Net spin moments per atom across crystals of space group P4/mmm

We run AM05 calculations in SIESTA on 11 crystals of space group P4/mmm and collect their net spin moments per atom in the table below. We take the crystal structures as relaxed beforehand with PBE, and compute everything here on top of them. We work out the mean atomic mass from the formula, so it isn't a result of the calculations.

<table>
<tr><th>crystal</th><th>net moment per atom (μB)</th><th>mean atomic mass (u)</th></tr>
<tr><td>Al2CoCu</td><td>0.054</td><td>44.11</td></tr>
<tr><td>Mg2Mn2N</td><td>0.000</td><td>34.50</td></tr>
<tr><td>Mn3Zn2Al</td><td>1.387</td><td>53.76</td></tr>
<tr><td>ZrRuPb2O6</td><td>0.161</td><td>70.27</td></tr>
<tr><td>BaFe2PbO6</td><td>0.733</td><td>55.22</td></tr>
<tr><td>Ca2Mn2N</td><td>0.000</td><td>40.81</td></tr>
<tr><td>SrFe2PbO6</td><td>0.727</td><td>50.25</td></tr>
<tr><td>MnCo2Ni2Pt2Ru</td><td>1.087</td><td>97.68</td></tr>
<tr><td>MnGa</td><td>1.276</td><td>62.33</td></tr>
<tr><td>CoCu</td><td>0.862</td><td>61.24</td></tr>
<tr><td>MnFeCo2Ni2Pt2</td><td>1.369</td><td>92.02</td></tr>
</table>

If we compare any two crystals, the one with the higher mean atomic mass most often has the larger net spin moment per atom as well. Compare ZrRuPb2O6 with Mn3Zn2Al. With 70.27 u against 53.76 u, ZrRuPb2O6 has the higher mean atomic mass, yet its net spin moment per atom of 0.161 μB comes out smaller than the 1.387 μB we find for Mn3Zn2Al.